We calculated the minimum direct gaps of 7 crystals of space group R-3m that contain boron with GLLB-SC, using GPAW 26.7.0, and the results are collected in the following table. Prior to these calculations, the geometries were relaxed with PBEsol. The mean atomic mass was obtained from the formula and not from the calculations.

```
crystal	mean atomic mass (u)	minimum direct gap (eV)
B6P	13.69	3.82
Sr2BBrN2	48.99	5.55
Sr2BN2Cl	41.59	5.65
AlBN2	16.45	5.45
Sr2BIN2	56.83	5.56
B	10.81	2.27
B6As	19.97	3.81
```

In general, a larger minimum direct gap is accompanied by a higher mean atomic mass. An exception is B6P: its minimum direct gap (3.82 eV) is larger than that of B6As (3.81 eV), yet its mean atomic mass (13.69 u) is lower than that of B6As (19.97 u).